### Computed minimum direct gaps of crystals that contain magnesium

For 16 crystals that contain magnesium, the minimum direct gaps were calculated with HSE06@PBE in GPAW 26.7.0 and collected in the table below. Relaxed structures were taken from prior rev-vdW-DF2 calculations. No calculation was needed for the mean atomic mass, which followed from the formula.

\begin{tabular}{lrr}
\hline
crystal & mean atomic mass (u) & minimum direct gap (eV) \\
\hline
MgGe2Sn3O6 (P4mm) & 51.81 & 2.753 \\
MgPbSe2 (P3m1) & 97.36 & 1.964 \\
MgCdPb2O4 (P4mm) & 76.89 & 2.341 \\
MgSnSe2 (P4mm) & 75.24 & 1.266 \\
MgZn2SnO4 (Cm) & 42.22 & 2.934 \\
MgSnO2 (Aem2) & 43.75 & 2.541 \\
MgPbSeS (P6\_3mc) & 85.63 & 2.538 \\
Mg2CdSnO4 (Pm) & 42.97 & 1.536 \\
MgGeSn4O6 (P4mm) & 55.65 & 1.490 \\
MgCdO2 (P4/nmm) & 42.18 & 2.825 \\
Mg2CdSn5Se8 (Pm) & 86.65 & 1.187 \\
MgCdS2 (P-6m2) & 50.21 & 2.213 \\
MgSn3O4 (P4mm) & 55.55 & 2.432 \\
MgSn2O3 (P4mm) & 51.62 & 2.280 \\
MgGe3O4 (Amm2) & 38.27 & 2.774 \\
MgGeO2 (Cm) & 32.23 & 2.799 \\
\hline
\end{tabular}

The largest minimum direct gap in the table belonged to MgZn2SnO4 (2.934 eV), the smallest to Mg2CdSn5Se8 (1.187 eV). In most pairs of crystals, the one with the larger minimum direct gap had the lower mean atomic mass. Not every pair followed it. MgPbSeS had a larger minimum direct gap than Mg2CdSnO4 (2.538 eV against 1.536 eV), but a mean atomic mass of 85.63 u, which was higher than the 42.97 u of Mg2CdSnO4. The 4 crystals that contain selenium averaged 1.739 eV in minimum direct gap, while all other crystals averaged 2.410 eV.